# Data on crystals that contain magnesium: densities of states near the Fermi level

This table gives densities of states near the Fermi level for 14 crystals that contain magnesium. They were computed in FLEUR MaX-R8.1 at the WC level. Before these calculations, all structures had been relaxed with PBEsol. The mean atomic mass is taken from the formula rather than from the calculations.

```
crystal               DOS within 0.2 eV of the Fermi level (states/eV per atom)  mean atomic mass (u)
Li4Mg (C2/m)                                                              0.501                 10.41
MgB2 (P6/mmm)                                                             0.232                 15.31
LiMgSn (P6_3/mmc)                                                         0.422                 49.98
MgSiAs2 (R-3m)                                                            0.409                 50.56
Mg6CuAu (P4/mmm)                                                          0.344                 50.79
Na2Mg5Sn3 (I4/mmm)                                                        0.326                 52.36
Mg2Sn (antifluorite)                                                      0.075                 55.77
Mg6AgAu (P4/mmm)                                                          0.341                 56.33
MgAg (R-3m)                                                               0.317                 66.09
LaMg2Ge2 (P-3m1)                                                          0.546                 66.56
MgSnSe2 (P-6m2)                                                           0.049                 75.24
MgHgSe2 (P-6m2)                                                           0.103                 95.71
MgTa3 (Pm-3n)                                                             1.325                141.79
GdMgIr4 (F-43m)                                                           0.925                158.41
```

The density of states near the Fermi level is highest for MgTa3 (1.325 states/eV per atom) and lowest for MgSnSe2 (0.049 states/eV per atom). Sorting the crystals by density of states near the Fermi level reveals no clear pattern in the mean atomic mass.